Calculated band gap on the k-point mesh, formation energy and volume per atom for a set of crystals of space group Imma

For 19 crystals of space group Imma, band gap on the k-point mesh, formation energy and volume per atom were calculated with PBE+U in VASP and are tabulated below. Zero stands for any gap under 0.1 eV.

```
crystal	gap on the k-point mesh (eV)	formation energy (eV/atom)	volume per atom (Å³)
CsInFeF6	2.05	-2.86	18.6
CsCdFeF6	3.49	-2.75	18.3
CsCrPdF6	0.54	-2.56	17.3
CsCo2F5	1.28	-2.46	17.1
KFeRuF6	0.00	-2.41	16.3
RbZnFeF6	2.98	-2.78	16.2
RbCoRhF6	1.14	-2.36	16.0
VCdAg2F7	1.29	-2.28	15.6
K2GaCoF7	3.40	-2.89	14.9
Ba2CrAlO5	2.42	-3.00	14.4
EuNi3C	0.00	-0.06	14.0
GaCoAg2F7	1.50	-2.17	13.9
GaNiAg2F7	1.58	-2.17	13.7
NaCrSnO4	2.35	-2.19	12.8
Li2VZnF7	2.41	-2.97	12.5
Li2GaFeF7	3.02	-2.87	12.4
Li2ZnCoF7	1.60	-2.61	11.9
VCoRhO4	1.16	-1.73	11.2
VCrCoO4	1.52	-2.18	11.0
```

EuNi3C has the highest formation energy (-0.06 eV/atom), Ba2CrAlO5 the lowest (-3.00 eV/atom). Where the band gap on the k-point mesh is larger, the formation energy is usually lower. GaNiAg2F7 and CsCrPdF6 run against this trend. The band gap on the k-point mesh of GaNiAg2F7 is larger (1.58 eV against 0.54 eV), but its formation energy is higher (-2.17 eV/atom against -2.56 eV/atom). A mean formation energy of -2.58 eV/atom holds for the 14 crystals that contain fluorine, compared with -1.83 eV/atom for the others.